# Table of density and band gap for crystals of space group Fm-3m

We calculated the density and band gap of 13 crystals of space group Fm-3m. The method was PBEsol. The program was VASP 6.6.1. The results are collected in the table below. The average atomic mass is given for reference. It follows from the formula of each crystal.

```json
[
  {"crystal": "Rb2TlSbCl6", "density (g/cm³)": 3.416, "mean atomic mass (u)": 71, "band gap (eV)": 1.159},
  {"crystal": "Ca2RuH6", "density (g/cm³)": 3.441, "mean atomic mass (u)": 21, "band gap (eV)": 2.373},
  {"crystal": "K2CuPbBr6", "density (g/cm³)": 4.375, "mean atomic mass (u)": 83, "band gap (eV)": 0.000},
  {"crystal": "Ca2AlBiO6", "density (g/cm³)": 5.681, "mean atomic mass (u)": 41, "band gap (eV)": 0.648},
  {"crystal": "Y6Tl2SiC", "density (g/cm³)": 6.227, "mean atomic mass (u)": 98, "band gap (eV)": 0.000},
  {"crystal": "K2TaAsO6", "density (g/cm³)": 6.246, "mean atomic mass (u)": 43, "band gap (eV)": 1.943},
  {"crystal": "La2TiNiO6", "density (g/cm³)": 6.871, "mean atomic mass (u)": 48, "band gap (eV)": 0.780},
  {"crystal": "SrNbRu2O6", "density (g/cm³)": 6.940, "mean atomic mass (u)": 48, "band gap (eV)": 0.000},
  {"crystal": "LuYAl2O6", "density (g/cm³)": 7.021, "mean atomic mass (u)": 41, "band gap (eV)": 2.929},
  {"crystal": "SrEu2IrO6", "density (g/cm³)": 7.732, "mean atomic mass (u)": 68, "band gap (eV)": 0.000},
  {"crystal": "KHf2BiO6", "density (g/cm³)": 8.547, "mean atomic mass (u)": 70, "band gap (eV)": 0.918},
  {"crystal": "Fe3Sn", "density (g/cm³)": 9.191, "mean atomic mass (u)": 72, "band gap (eV)": 0.000},
  {"crystal": "Pd7Sb", "density (g/cm³)": 11.877, "mean atomic mass (u)": 108, "band gap (eV)": 0.000}
]
```

Now compare the band gap with the mean atomic mass. Crystals with a larger band gap mostly have a lower mean atomic mass. This is a tendency, not a strict rule. Not every crystal follows this trend. Compare Rb2TlSbCl6 with SrNbRu2O6. Rb2TlSbCl6 has the larger band gap of the two, 1.159 eV against 0.000 eV. Yet its mean atomic mass is higher, 71 u against 48 u.